The table below covers 7 crystals that contain selenium. Its columns give the formation energy and band gap. None of these values was measured. They come from r2SCAN calculations in VASP 6.6.1.

| crystal | formation energy (eV/atom) | band gap (eV) |
|---|---|---|
| Ge3TeSe2 (P2/m) | -0.0706 | 0.000 |
| TeSe3 (Fmmm) | 0.2030 | 0.000 |
| SnAs2Se4 (I-4m2) | -0.0500 | 0.000 |
| CuSe (Cmcm) | -0.1923 | 0.000 |
| GaInAg2Se4 (P222_1) | -0.5335 | 0.586 |
| Ca2TeSe (R-3m) | -2.1006 | 1.960 |
| Zn4SeS3 (P-43m) | -0.9412 | 2.407 |

Of all crystals here, TeSe3 has the highest formation energy: 0.2030 eV/atom. Ca2TeSe has the lowest formation energy: -2.1006 eV/atom. The band gap and the formation energy mostly move in opposite directions here. Where the band gap is larger, the formation energy is usually lower. Compare Zn4SeS3 with Ca2TeSe. The band gap is 2.407 eV for Zn4SeS3 and 1.960 eV for Ca2TeSe. By the tendency, you would expect the opposite of what we find: the formation energy of Zn4SeS3 is higher, -0.9412 eV/atom against -2.1006 eV/atom.